The table holds 12 aluminium-doped crystals. It lists their distance to the site's neighbours and change in volume per atom. The chgnet package was used to compute these with CHGNet 0.3.0.

```
crystal     crystal structure                                                             defect  mean distance to neighbours (Å)  change in volume (%)
CdSnO3                    R32                                         Al-doped, cell of 30 atoms                           1.9796                  −2.8
GaIn3O6                    R3                                         Al-doped, cell of 40 atoms                           1.9737                  −1.0
Si5Sn                    C2/m                                         Al-doped, cell of 36 atoms                           2.5014                  −0.9
Si2Ge3Sn                 P3m1                                         Al-doped, cell of 48 atoms                           2.5332                  −0.9
Si5Ge                    Imm2                                         Al-doped, cell of 30 atoms                           2.4839                   0.3
Hf3TiSi2C6               P31m                                         Al-doped, cell of 36 atoms                           2.1767                   0.3
Mg2SiO4                spinel                                         Al-doped, cell of 56 atoms                           1.8197                   0.5
Na2MgZnAs2              P-4m2  Al-doped, −2% biaxial strain in the (001) plane, cell of 24 atoms                           2.7706                   0.6
NiRuMo6                  Pm-3                                         Al-doped, cell of 32 atoms                           2.7973                   0.7
CaSi2                    R-3m                                         Al-doped, cell of 24 atoms                           2.4916                   0.9
BN                zinc blende                                         Al-doped, cell of 54 atoms                           1.7592                   2.2
WSiO4                   I-4m2                                         Al-doped, cell of 24 atoms                           1.7527                   6.9
```

- Al-doped NiRuMo6 has the largest distance to the site's neighbours in the table, at 2.7973 Å. Al-doped WSiO4 has the smallest, at 1.7527 Å.
- The change in volume per atom and the distance to the site's neighbours seem unrelated in this set.
- 4 crystals contain oxygen. Their mean distance to the site's neighbours is 1.8814 Å. The mean for the others is 2.4392 Å.